# Computed transverse speed of sound, longitudinal speed of sound, formation energy and lattice parameter c of selected crystals of the NiAs type

This table contains 15 crystals of the NiAs type together with their transverse speed of sound, longitudinal speed of sound, formation energy and lattice parameter c, each calculated with PET-OMat-S as implemented in UPET 0.3.1.

| crystal | transverse speed of sound (km/s) | longitudinal speed of sound (km/s) | formation energy (eV/atom) | c (Å) |
|---|---|---|---|---|
| AuSn | 1.32 | 2.9 | -0.210 | 5.5911 |
| GeSn | 1.34 | 3.1 | 0.187 | 7.0175 |
| InTe | 1.63 | 3.1 | -0.285 | 7.5656 |
| PtBi | 1.46 | 3.2 | -0.265 | 5.5955 |
| RhPb | 1.73 | 3.6 | -0.050 | 5.7893 |
| NiTe | 2.00 | 4.0 | -0.189 | 5.2947 |
| SiGe | 1.78 | 4.1 | 0.390 | 5.6071 |
| ZrTe | 2.84 | 4.9 | -0.830 | 7.9819 |
| TaAs | 2.88 | 5.0 | -0.414 | 7.0937 |
| ZrSe | 3.48 | 5.8 | -1.303 | 7.5768 |
| MoAs | 3.33 | 5.9 | -0.150 | 6.8340 |
| ZrS | 4.27 | 6.9 | -1.609 | 7.2368 |
| NbP | 4.02 | 7.0 | -0.904 | 6.7593 |
| MoP | 4.23 | 7.1 | -0.587 | 6.4551 |
| SiC | 5.92 | 10.5 | 0.524 | 4.7563 |

Of the crystals in the table, SiC has the highest transverse speed of sound (5.92 km/s) and AuSn the lowest transverse speed of sound (1.32 km/s). Crystals with a higher transverse speed of sound tend to have a higher longitudinal speed of sound, although not without exception. Although the transverse speed of sound of InTe (1.63 km/s) is higher than that of PtBi (1.46 km/s), the longitudinal speed of sound of InTe (3.1 km/s) is lower than that of PtBi (3.2 km/s). The series ZrS 4.27 km/s, ZrSe 3.48 km/s, ZrTe 2.84 km/s differs only in one element, taken from successive periods of the same group. The transverse speed of sound decreases throughout.